# Computed formation energy, density and mean nearest-neighbour distance for a set of crystals that contain tellurium

Listed in this table are 6 crystals that contain tellurium, together with their formation energy, density and mean nearest-neighbour distance. All values were calculated with PBEsol using GPAW.

```json
[
  {"crystal": "Hg2TeSe (Pmc2_1)", "formation energy (eV/atom)": -0.1882, "density (g/cm³)": 8.0, "mean nearest-neighbour distance (Å)": 2.706},
  {"crystal": "Hg4Te2SeS (P3m1)", "formation energy (eV/atom)": -0.1672, "density (g/cm³)": 7.9, "mean nearest-neighbour distance (Å)": 2.681},
  {"crystal": "AgTeSe2 (I4/mmm)", "formation energy (eV/atom)": -0.0244, "density (g/cm³)": 7.3, "mean nearest-neighbour distance (Å)": 2.813},
  {"crystal": "Zn2TeSe (R-3m)", "formation energy (eV/atom)": -0.2740, "density (g/cm³)": 6.9, "mean nearest-neighbour distance (Å)": 2.695},
  {"crystal": "ScNbGe2Te8 (Cm)", "formation energy (eV/atom)": -0.4020, "density (g/cm³)": 6.6, "mean nearest-neighbour distance (Å)": 2.717},
  {"crystal": "Ba2CuTeSe6 (I4/m)", "formation energy (eV/atom)": -0.8277, "density (g/cm³)": 5.6, "mean nearest-neighbour distance (Å)": 2.695}
]
```

The highest formation energy in the table belongs to AgTeSe2 (−0.0244 eV/atom). The lowest is that of Ba2CuTeSe6 (−0.8277 eV/atom). A tendency is apparent: the formation energy is mostly higher in those crystals where the density is higher. Compare Hg2TeSe and AgTeSe2: the density is higher for Hg2TeSe (8.0 g/cm³ against 7.3 g/cm³), whereas the formation energy of Hg2TeSe is lower (−0.1882 eV/atom against −0.0244 eV/atom). This does not follow the tendency.